The table below lists the band gaps of 6 crystals of space group P3m1, calculated with TPSS in VASP. Before these calculations, the structures had been relaxed with a different method, PBE. Unlike the other columns, the mean atomic mass comes from the chemical formula, not from the calculations.

\begin{tabular}{lrr}
\hline
crystal & band gap (eV) & mean atomic mass (u) \\
\hline
InAuSn & 0.000 & 143.5 \\
Hg2AsBr & 0.000 & 139.0 \\
Ru2Mo2CN3 & 0.000 & 56.0 \\
AlGaIn2N4 & 0.459 & 47.8 \\
Si3Ge & 0.482 & 39.2 \\
SiC & 1.718 & 20.0 \\
\hline
\end{tabular}

Compare the band gap and mean atomic mass columns: a larger band gap tends to go with a lower mean atomic mass.